Computed elastic constant C11, bulk modulus, elastic constant C13 and elastic constant C33 of crystals that contain platinum

For 9 crystals that contain platinum, I calculated the elastic constant C11, bulk modulus, elastic constant C13 and elastic constant C33 with EAM, using LAMMPS 22 Jul 2025. The values are collected below.

```
crystal             C11 (GPa)  bulk modulus (GPa)  C13 (GPa)  C33 (GPa)
Co2Ni9Pt (P-3m1)        321.8              191.45     114.76     341.16
CoCuPt2 (R3m)           299.1              192.64     132.26     284.03
Fe3Pd4Pt (P4/mmm)       286.3              186.15     164.03     234.28
FeNi2Pt (R-3m)          257.1              162.13     102.74     268.90
FePd6Pt (P4/mmm)        251.4              201.06     177.15     242.46
CoCu3Pt2 (P3m1)         248.8              155.27     100.14     233.93
Ni6PdPt (P4/mmm)        242.5              190.72     164.63     239.93
Fe2Co2Ni3Pt (P4mm)      208.9              171.31     154.58     195.61
Al6CuPt (P4/mmm)        145.3               96.75      75.32     124.08
```

The highest bulk modulus in the table belongs to FePd6Pt (201.06 GPa), and the lowest to Al6CuPt (96.75 GPa). On the whole, the elastic constant C13 follows the bulk modulus: where the bulk modulus is higher, the elastic constant C13 is usually higher too. An exception is Co2Ni9Pt: its bulk modulus (191.45 GPa) is higher than that of Fe3Pd4Pt (186.15 GPa), yet its elastic constant C13 (114.76 GPa) is lower than that of Fe3Pd4Pt (164.03 GPa). The same departure from the tendency appears for CoCuPt2 and Ni6PdPt. Although CoCuPt2 has the higher bulk modulus of the two (192.64 GPa versus 190.72 GPa), its elastic constant C13 is lower: 132.26 GPa against 164.63 GPa. Co2Ni9Pt and Ni6PdPt have nearly the same bulk modulus (191.45 GPa and 190.72 GPa), but clearly different elastic constants C13 (114.76 GPa and 164.63 GPa). A mean bulk modulus of 148.22 GPa is found for the 3 crystals that contain copper, compared with 183.80 GPa for the remainder.